The following table gives the elastic constant C33, lattice parameter c, elastic constant C13 and Debye temperature for 6 crystals with the wurtzite structure. The values are results of WC calculations run in GPAW.

```
crystal  C33 (GPa)  c (Å)  C13 (GPa)  elastic Debye temperature (K)
MgTe            56  7.408       26.6                         177.13
GaAs           153  6.608       32.0                         325.67
BeTe           138  6.532       23.8                         328.76
GaP            186  6.367       40.8                         422.09
AlP            173  6.344       46.2                         525.50
BP             465  5.280       28.6                        1068.02
```

Arranged by Debye temperature, the crystals appear in strictly reversed order with respect to lattice parameter c. Descending one group of the periodic table in the series BP 1068.02 K, AlP 525.50 K, GaP 422.09 K, the Debye temperature decreases at every step.